Below are Debye temperature, minimum optical phonon frequency and volume per atom of 9 crystals that contain phosphorus. All values were calculated in UPET with PET-OMAD-S.

| crystal | structure | elastic Debye temperature (K) | min. optical phonon at Γ (cm⁻¹) | volume per atom (Å³) |
|---|---|---|---|---|
| NiP2 | Pa-3 | 571 | 147.8 | 13.129 |
| GaB2P3 | I-4m2 | 637 | 130.7 | 14.037 |
| TaReWP3 | Cm | 412 | 105.5 | 14.454 |
| NaZnP | P4/nmm | 344 | 113.1 | 18.360 |
| Al4AsP3 | Amm2 | 463 | 76.4 | 21.038 |
| Al6SbAs2P3 | P3m1 | 379 | 41.6 | 22.524 |
| ZnPbAsP | I2_12_12_1 | 211 | 41.4 | 24.822 |
| AlIn4As4P | Cm | 256 | 46.1 | 26.433 |
| Na3As2PI2 | Fmm2 | 154 | 36.5 | 32.151 |

Crystals with a higher Debye temperature mostly have a smaller volume per atom. GaB2P3 is an exception: its Debye temperature is higher than that of NiP2 (637 K against 571 K), yet its volume per atom is larger (14.037 Å³ against 13.129 Å³). GaB2P3 has the highest Debye temperature (637 K), Na3As2PI2 the lowest Debye temperature (154 K). Averaged over the 5 crystals that contain arsenic, the Debye temperature is 293 K. Over the others it is 491 K.

These calculations do not show whether all of these crystals can be made. Some exist only on paper.